Films with (11-20) faces compared by density of states near the Fermi level and work function

Below are density of states near the Fermi level and work function for 13 films with (11-20) faces. All values come from LDA calculations run in VASP. Before these calculations, the structures were relaxed with PBEsol.

```
crystal	crystal structure	film	DOS within 0.2 eV of the Fermi level (states/eV per atom)	work function (eV)
MoN(11-20)	WC type	7.1 Å	0.710	4.6
HfTiC(11-20)	R3m	7.9 Å	0.916	3.4
CoPdO2(11-20)	R-3m	8.4 Å	0.556	5.0
Al4NiRu(11-20)	R-3m	4.0 Å	0.712	4.6
PtTeSe(11-20)	P3m1	7.8 Å	0.675	5.3
Ca2N(11-20)	R-3m	8.9 Å	0.340	2.5
CoPt(11-20)	WC type	8.0 Å	1.463	5.4
GeSnPbC(11-20)	P3m1	6.1 Å	0.529	4.3
TiS(11-20)	WC type	6.4 Å	0.958	4.0
TaC(11-20)	WC type	9.1 Å	0.551	4.4
WN(11-20)	WC type	8.5 Å	0.545	4.8
CrPtTe2(11-20)	P-3m1	8.3 Å	0.696	4.8
MoP(11-20)	WC type	11.2 Å	0.740	4.8
```

Work function and density of states near the Fermi level do not appear to be linked in any clear way here. Crystals that contain platinum, 3 in number, average 0.945 states/eV per atom in density of states near the Fermi level, compared with 0.656 states/eV per atom for the rest.